## Cohesive energies for crystals of three elements: calculated values

For 10 crystals of three elements, the cohesive energies were calculated with AFQMC, using the unnamed code with VASP 6.6.1, and are collected in the following table. The calculations were done on structures that had previously been relaxed with r2SCAN+D3(BJ). The mean atomic mass is listed for reference. It follows from the formula and is not a result of the calculations.

| crystal | cohesive energy (eV/atom) | mean atomic mass (u) |
|---|---|---|
| BiTeI (P3m1) | 2.522 | 154 |
| SbTeI (P3m1) | 2.446 | 125 |
| AsTeI (P3m1) | 2.353 | 110 |
| PTeI (P3m1) | 2.332 | 95 |
| SnSeS (P2/m) | 3.471 | 77 |
| SiTeS (Ima2) | 3.769 | 63 |
| TeCO (R3m) | 4.335 | 52 |
| Si2TeS3 (Cm) | 4.054 | 47 |
| SeCO (R3m) | 4.633 | 36 |
| CSO (R3m) | 4.953 | 20 |

A tendency can be seen for the mean atomic mass to be lower where the cohesive energy is higher. An exception is seen with BiTeI and PTeI: BiTeI has the higher cohesive energy (2.522 eV/atom against 2.332 eV/atom), yet its mean atomic mass (154 u) is higher than that of PTeI (95 u). The 4 crystals that contain iodine have a mean cohesive energy of 2.413 eV/atom, and the others one of 4.203 eV/atom.